The table below lists the mean nearest-neighbour distance and surface energy of 8 films with (110) faces. All values were calculated with CHGNet 0.3.0+D3(BJ) in the chgnet package.

| crystal | crystal structure | film | mean nearest-neighbour distance (Å) | surface energy (J/m²) |
|---|---|---|---|---|
| ZnSe(110) | zinc blende | 4.0 Å | 2.3940 | 0.44 |
| MgSiAs2(110) | I-42d | 12.6 Å | 2.3890 | 0.67 |
| LiAgTe(110) | half-Heusler | 6.9 Å | 2.7525 | 0.45 |
| TaBiO4(110) | I4_1/amd | 5.3 Å | 1.9279 | 0.72 |
| BeSe(110) | zinc blende | 9.0 Å | 2.1494 | 0.72 |
| GaP(110) | zinc blende | 7.7 Å | 2.3308 | 0.67 |
| Sc2Si2O7(110) | C2/m | 10.1 Å | 1.7140 | 0.92 |
| AlSb(110) | zinc blende | 8.7 Å | 2.6194 | 0.53 |

The surface energy and the mean nearest-neighbour distance tend to move in opposite directions, so a higher surface energy usually comes with a smaller mean nearest-neighbour distance. LiAgTe(110) and ZnSe(110) go against this tendency. LiAgTe(110) has the higher surface energy of the two (0.45 J/m² against 0.44 J/m²), but its mean nearest-neighbour distance (2.7525 Å) is larger than that of ZnSe(110) (2.3940 Å). Among these crystals, the surface energy is highest for Sc2Si2O7(110) (0.92 J/m²) and lowest for ZnSe(110) (0.44 J/m²).